Calculated maximum shift of a host atom and gap between filled and empty levels for point defects in crystals that contain selenium

For 13 point defects in crystals that contain selenium, maximum shift of a host atom and gap between filled and empty levels were calculated with PBE+D3(BJ) using the unnamed plane-wave code. The results are given below.

| crystal | crystal structure | defect | max. shift of a host atom (Å) | gap between filled and empty levels (eV) |
|---|---|---|---|---|
| Ga3InSe3S | P3m1 | In interstitial, cell of 33 atoms | 0.355 | 0.000 |
| Sb4Te3Se3 | C2/m | Sb vacancy (next to 4 Se and 2 Te), cell of 29 atoms | 0.432 | 0.000 |
| HfSn2Se2S4 | P3m1 | Se vacancy (next to 3 Sn), cell of 35 atoms | 0.646 | 0.331 |
| Bi2Sb4Te7Se2 | Cm | Sb vacancy (site 3 of 4), cell of 29 atoms | 0.182 | 0.000 |
| GaIn3Te2Se2 | P3m1 | Ga interstitial, cell of 33 atoms | 0.188 | 0.000 |
| Bi4Te3Se3 | Pm | Se vacancy (site 6 of 6), cell of 39 atoms | 0.318 | 0.284 |
| Zr3Se4S2 | P-3m1 | Se-on-S antisite, cell of 36 atoms | 0.041 | 0.117 |
| InSe | R3m | Se vacancy (site 2 of 2), cell of 27 atoms | 0.378 | 0.593 |
| Mo2TeSe3 | P3m1 | Se vacancy (site 3 of 3), cell of 23 atoms | 0.042 | 0.110 |
| GaIn3TeSe3 | P3m1 | Se interstitial, cell of 33 atoms | 0.995 | 0.372 |
| In8Se5S3 | Pm | S-on-Se antisite (site 1 of 5), cell of 32 atoms | 0.036 | 0.524 |
| Ga9In3Te2SeS9 | P31m | In interstitial, cell of 25 atoms | 0.442 | 0.000 |
| Al8Se7S | Cm | S-on-Se antisite (site 1 of 7), cell of 32 atoms | 0.046 | 1.207 |

Of the crystals in the table, 7 contain tellurium. Their mean gap between filled and empty levels is 0.109 eV, compared with 0.462 eV for the others. From these data, no systematic connection between maximum shift of a host atom and gap between filled and empty levels can be stated.